Calculated volume per atom, minimum optical phonon frequency and formation energy of crystals of space group I4mm

The table lists the calculated volume per atom, minimum optical phonon frequency and formation energy of 16 crystals of space group I4mm. All values were obtained with MACE-MPA-0 in MACE 0.3.16.

```
crystal,volume per atom (Å³),min. optical phonon at Γ (cm⁻¹),formation energy (eV/atom)
HfZn3SnO7,13.1,-245,-1.63
LaMgScO4,12.6,-216,-3.11
Sr3HfTiO7,14.2,-169,-3.32
HfTiPb3O7,14.7,-164,-2.31
CaLaScO4,14.3,-105,-3.41
LaLuMgSe4,26.1,-78,-1.40
BaNi2BiAs,23.0,-52,-0.46
YScPdO4,12.7,-40,-2.59
BaCaIrO4,14.5,-36,-2.00
Li2TlCuO2,12.8,13,-1.25
SrGdCuO4,12.8,31,-2.34
KFe2BiAs,22.6,47,-0.07
Ta2NbSiC2,14.0,73,-0.32
NiMoGe,13.2,80,-0.01
LaIrSi3,18.3,104,-0.87
Al2CoNiRu,12.8,141,-0.23
```

As a tendency, the crystals with the higher formation energies also have the higher minimum optical phonon frequencies. Compared with CaLaScO4, HfZn3SnO7 has a higher formation energy (-1.63 eV/atom against -3.41 eV/atom) but a minimum optical phonon frequency that is lower (-245 cm⁻¹ against -105 cm⁻¹). This pair runs against the tendency. Averaged over the 3 crystals that contain hafnium, the minimum optical phonon frequency is -193 cm⁻¹. For the remaining crystals it is -3 cm⁻¹. The minimum optical phonon frequency is highest for Al2CoNiRu, at 141 cm⁻¹, and lowest for HfZn3SnO7, at -245 cm⁻¹. The table lists phonon frequencies, with imaginary frequencies entered as negative numbers. Any negative entry means the structure is not stable in this arrangement.